The table below lists the band gaps of 9 crystals that contain nitrogen, calculated with rev-vdW-DF2 in VASP. The geometries come from an earlier relaxation with LDA. The mean atomic mass is not a result of the calculations. It follows directly from the chemical formula.

| crystal | mean atomic mass (u) | band gap (eV) |
|---|---|---|
| ZrSi5N8 (I-4) | 24.55 | 3.422 |
| Hf3N4 (Fd-3m) | 84.50 | 0.830 |
| Ge3N4 (Fd-3m) | 39.13 | 2.290 |
| Zr3N4 (Fd-3m) | 47.10 | 0.517 |
| InN (wurtzite) | 64.41 | 0.000 |
| HfSi5N8 (I-4) | 30.78 | 3.500 |
| Sc3In2N5 (Immm) | 43.45 | 0.983 |
| TiN (rock salt) | 30.94 | 0.000 |
| TiSi5N8 (I-4) | 21.45 | 2.781 |

- The band gap increases steadily along the series TiSi5N8 2.781 eV, ZrSi5N8 3.422 eV, HfSi5N8 3.500 eV, in which a single element is replaced by the next one down its group.
- The mean atomic mass and the band gap broadly move in opposite directions. A crystal with a higher mean atomic mass will usually have a smaller band gap, though not always.
- Hf3N4 and TiN go against this tendency. The mean atomic mass is higher for Hf3N4 (84.50 u) than for TiN (30.94 u), whereas the band gap of Hf3N4, 0.830 eV, is larger than that of TiN, 0.000 eV.